## Table of formation energy, mean nearest-neighbour distance and maximum zone-centre phonon frequency without LO shift: crystals of space group Cmme

The table lists formation energy, mean nearest-neighbour distance and maximum zone-centre phonon frequency without LO shift for 12 crystals of space group Cmme. All values were calculated with PET-MAD-S 1.6 in UPET.

```
crystal  formation energy (eV/atom)  mean nearest-neighbour distance (Å)  max. phonon at Γ, no LO shift (cm⁻¹)
NbMo                         -0.035                                2.732                                217.54
Cd3SbAs                       0.020                                2.769                                177.92
Al4CuW                        0.047                                2.571                                361.61
ZrAl4Cu                      -0.057                                2.580                                361.73
TiAl4Cu                      -0.056                                2.557                                367.17
Cd3AsP                        0.028                                2.693                                260.05
WMoSi4                       -0.389                                2.581                                442.17
Mg3AsP                       -0.625                                2.605                                380.15
Zn3AsP                       -0.077                                2.463                                302.72
Cu3AsP                        0.106                                2.327                                368.70
AgMo                          0.260                                2.695                                236.90
Cd3BiAs                       0.049                                2.792                                184.16
```

As a rule, where the maximum zone-centre phonon frequency without LO shift is higher, the mean nearest-neighbour distance is smaller. Against the trend, Mg3AsP has a higher maximum zone-centre phonon frequency without LO shift than Zn3AsP, 380.15 cm⁻¹ against 302.72 cm⁻¹, and a mean nearest-neighbour distance that is larger, 2.605 Å against 2.463 Å. Also against the tendency: WMoSi4 has a higher maximum zone-centre phonon frequency without LO shift than TiAl4Cu (442.17 cm⁻¹ and 367.17 cm⁻¹), while its mean nearest-neighbour distance is larger (2.581 Å and 2.557 Å). The mean nearest-neighbour distance ranges from 2.327 Å for Cu3AsP to 2.792 Å for Cd3BiAs.